## Calculated longitudinal speed of sound, maximum zone-centre phonon frequency without LO shift and Young's modulus for crystals that contain niobium

This table holds calculated values of longitudinal speed of sound, maximum zone-centre phonon frequency without LO shift and Young's modulus for 13 crystals that contain niobium. The calculations used PET-MAD-S 1.6 and were run in UPET. No calculation was needed for the mean atomic mass, which follows from the formula. It remains open from these calculations whether all of the crystals can be made, since some exist only on paper.

| crystal | structure | longitudinal speed of sound (km/s) | mean atomic mass (u) | max. phonon at Γ, no LO shift (cm⁻¹) | Young's modulus (GPa) |
|---|---|---|---|---|---|
| Ta3Nb2 | I4/mmm | 3.42 | 145.73 | 167.3 | 71 |
| NbW | CsCl type | 4.21 | 138.37 | 186.9 | 154 |
| TaNbSe8 | P422 | 3.74 | 90.56 | 233.1 | 84 |
| K6TaNbSe8 | R3 | 2.69 | 71.26 | 320.5 | 18 |
| TaNb2C3 | Immm | 6.33 | 67.13 | 587.4 | 317 |
| Ti2TaNbSi4 | Pmm2 | 5.98 | 60.24 | 429.3 | 173 |
| Zr4HfNbN6 | Cm | 6.68 | 60.03 | 515.7 | 303 |
| NbAl3Cu3Mo | Pm | 5.81 | 57.55 | 372.8 | 170 |
| ZrNb3N4 | C2/m | 6.95 | 53.25 | 561.2 | 273 |
| Ti3Nb2Al3 | P6_3/mcm | 6.25 | 51.29 | 386.6 | 144 |
| TiNbN2 | P4/nmm | 8.02 | 42.20 | 570.4 | 322 |
| NbMoO4 | Pmn2_1 | 7.48 | 42.14 | 686.1 | 239 |
| TiNbCN | P-6m2 | 7.55 | 41.70 | 635.3 | 240 |

No crystal in the table exceeds the Young's modulus of TiNbN2, and none falls below that of K6TaNbSe8. As the longitudinal speed of sound grows, the Young's modulus tends to grow with it, though not in every case. An exception appears between NbMoO4 (longitudinal speed of sound 7.48 km/s, Young's modulus 239 GPa) and TaNb2C3 (longitudinal speed of sound 6.33 km/s, Young's modulus 317 GPa). The longitudinal speed of sound is higher for NbMoO4, but its Young's modulus is lower. The longitudinal speed of sound barely separates TaNb2C3 (6.33 km/s) from Ti3Nb2Al3 (6.25 km/s), while the Young's modulus does: 317 GPa against 144 GPa.